We report the elastic constant C44 and estimated Vickers hardness of 16 crystals of space group P3m1. All values were obtained from GFN1-xTB calculations performed with tblite.

```
crystal      C44 (GPa)  estimated Vickers hardness (GPa)
Si5SnC6           96.8                              18.7
AlGa2P3           33.6                               5.7
Al2InP3           27.1                               4.7
Ga3InAsN3         25.0                               4.6
Al4As3P           24.1                               4.5
Al6As5P           25.5                               4.4
Ga6SbAs2P3        24.5                               4.4
Ga3AlAs4          22.1                               4.3
AlGa2As3          25.2                               4.3
AlGa3SbP3         24.7                               4.1
AlIn3P3N          16.8                               3.6
Al3Ga3SbAs5       22.5                               3.5
GaIn2AsP2         16.2                               3.4
Al6SbP5           17.9                               3.1
Si6GeSn5          17.7                               2.9
SiSn2             17.9                               2.8
```

Of all entries, Si5SnC6 shows the highest estimated Vickers hardness, 18.7 GPa, whereas the estimated Vickers hardness of SiSn2, 2.8 GPa, is the lowest. The elastic constant C44 generally follows the estimated Vickers hardness, being higher in crystals whose estimated Vickers hardness is higher. This tendency is not without exceptions. Although Al4As3P has the higher estimated Vickers hardness (4.5 GPa against 4.3 GPa for AlGa2As3), its elastic constant C44 of 24.1 GPa is lower than that of AlGa2As3, 25.2 GPa. A comparable exception arises for GaIn2AsP2 and SiSn2. The higher estimated Vickers hardness belongs to GaIn2AsP2 (3.4 GPa, compared with 2.8 GPa for SiSn2), but the elastic constant C44 of GaIn2AsP2, 16.2 GPa, is lower than that of SiSn2, 17.9 GPa. Crystals that contain silicon, 3 in number, show a mean estimated Vickers hardness of 8.1 GPa, whereas the others show a mean of 4.2 GPa.